The Fermi velocity and transverse speed of sound of crystals of the Cu3Au type that contain zinc

With PBEsol in VASP, the Fermi velocity and transverse speed of sound were calculated for 8 crystals of the Cu3Au type that contain zinc. The results are listed in the table.

```
crystal  mean Fermi velocity (×10⁵ m/s)  transverse speed of sound (km/s)
TaZn3                             5.945                               2.8
Sc3Zn                             1.809                               3.0
ZnAu3                             9.727                               1.1
Zn3Ni                             9.233                               2.4
VZn3                              3.742                               3.1
ZnNi3                             2.431                               2.8
NbZn3                             5.580                               3.1
Zn3W                              5.856                               2.8
```

Crystals with a higher Fermi velocity mostly have a lower transverse speed of sound. This is a tendency, not a strict rule. NbZn3 is an exception. Its Fermi velocity is higher than that of ZnNi3 (5.580 ×10⁵ m/s against 2.431 ×10⁵ m/s). Yet its transverse speed of sound, 3.1 km/s, is higher than that of ZnNi3, 2.8 km/s.